## Lattice parameter c, volume per atom and band gap across crystals of space group I4_1/a that contain oxygen

For 14 crystals of space group I4_1/a that contain oxygen, lattice parameter c, volume per atom and band gap were calculated with WC using SIESTA. The results are tabulated below. Band gaps calculated with WC are usually smaller than measured ones.

```
crystal   c (Å)  volume per atom (Å³)  band gap (eV)
TiSnO4   10.606                 10.81           1.88
BaMoO4   12.703                 16.34           3.86
ZrHfO4   10.348                 11.05           4.15
InAsO4   11.161                 11.10           1.00
AgReO4   11.522                 13.54           1.85
SbAsO4   11.514                 12.35           1.80
MgCu2O4   9.323                  9.66           0.50
BiAsO4   11.750                 12.91           2.52
HfTiO4   10.358                 10.51           3.16
WPbO4    12.020                 15.02           3.08
ZrTiO4   10.434                 10.69           3.10
LaNbO4   11.508                 13.88           3.97
NaReO4   11.533                 13.74           3.51
LaAsO4   11.827                 13.29           3.66
```

Where the volume per atom is larger, the lattice parameter c is mostly larger as well. An exception: the volume per atom of LaNbO4 is larger than that of BiAsO4 (13.88 Å³ against 12.91 Å³), whereas its lattice parameter c is smaller (11.508 Å against 11.750 Å). BaMoO4 has the largest lattice parameter c in the table, 12.703 Å. The smallest lattice parameter c, 9.323 Å, belongs to MgCu2O4. The 3 crystals that contain titanium have a mean lattice parameter c of 10.466 Å, the others one of 11.383 Å.